# Mean nearest-neighbour distance, density and formation energy across crystals of space group C2/m that contain oxygen

The table lists the mean nearest-neighbour distance, density and formation energy of 13 crystals of space group C2/m that contain oxygen, calculated with r2SCAN in VASP.

```
crystal	mean nearest-neighbour distance (Å)	density (g/cm³)	formation energy (eV/atom)
Ba2BiSbO6	2.180	7.405	-2.294
MgZn2SnO4	2.118	5.953	-1.634
Hf2N2O	2.114	11.354	-2.514
Na3Ti2CoO6	2.078	4.234	-2.519
GaInAu2O4	2.043	9.944	-1.252
GaInO3	1.974	6.663	-1.887
V3MoO8	1.936	5.090	-2.539
AlGa3Cu4O8	1.885	5.994	-1.730
MgZnGeO4	1.853	4.858	-2.096
SiO2	1.769	4.074	-2.862
In2SiGeO7	1.762	5.343	-2.198
Y2Si2O7	1.741	4.004	-3.555
Zn2Si2GeO8	1.713	4.569	-2.232
```

- As a rule, though not without exception, the crystals with a higher density also show a larger mean nearest-neighbour distance.
- AlGa3Cu4O8 and Na3Ti2CoO6 run against this tendency. The density of AlGa3Cu4O8 is higher (5.994 g/cm³ against 4.234 g/cm³), yet its mean nearest-neighbour distance is smaller (1.885 Å against 2.078 Å).
- A mean density of 4.497 g/cm³ is found for the 4 entries that contain silicon, as against 6.833 g/cm³ for the others.
- Of all entries, the density is highest for Hf2N2O, at 11.354 g/cm³, and lowest for Y2Si2O7, at 4.004 g/cm³.

Calculations of this kind do not establish whether all of these crystals can be made, and some of them exist only on paper.